Here we compare 8 crystals of space group P3m1 that contain nitrogen in terms of their density, formation energy and volume per atom. The values were computed with vdW-DF-C09, using SIESTA. The mean atomic mass column needs no calculation, since it is fixed by the formula of each crystal.

```
crystal     density (g/cm³)  formation energy (eV/atom)  volume per atom (Å³)  mean atomic mass (u)
Ga2In4Sb5N             5.65                       0.064                29.935                101.79
MgSiN2                 3.02                      −1.130                11.057                 20.10
MgGeN2                 4.21                      −0.642                12.318                 31.24
Al2InP2N               3.59                      −0.358                18.880                 40.79
MgSnN2                 4.90                      −0.522                14.485                 42.76
TaNbN2                 9.71                      −1.156                12.903                 75.47
Al2BP2N                2.71                      −0.606                14.357                 23.45
Al2GaP2N               3.20                      −0.556                17.263                 33.27
```

On the whole, the formation energy is higher in crystals whose volume per atom is larger, although not in every case. Compare TaNbN2 with MgSiN2. Although TaNbN2 has the larger volume per atom (12.903 Å³ versus 11.057 Å³), its formation energy of −1.156 eV/atom is lower than that of MgSiN2, which is −1.130 eV/atom. In the series MgSiN2 11.057 Å³, MgGeN2 12.318 Å³, MgSnN2 14.485 Å³, only one element changes, moving down a group of the periodic table, and the volume per atom rises at every step. A useful split is between the 3 crystals that contain magnesium and the others. The mean volume per atom is 12.620 Å³ for the former and 18.668 Å³ for the latter.

Calculations of this kind do not tell us whether all of these crystals can be made, and some of them exist only on paper.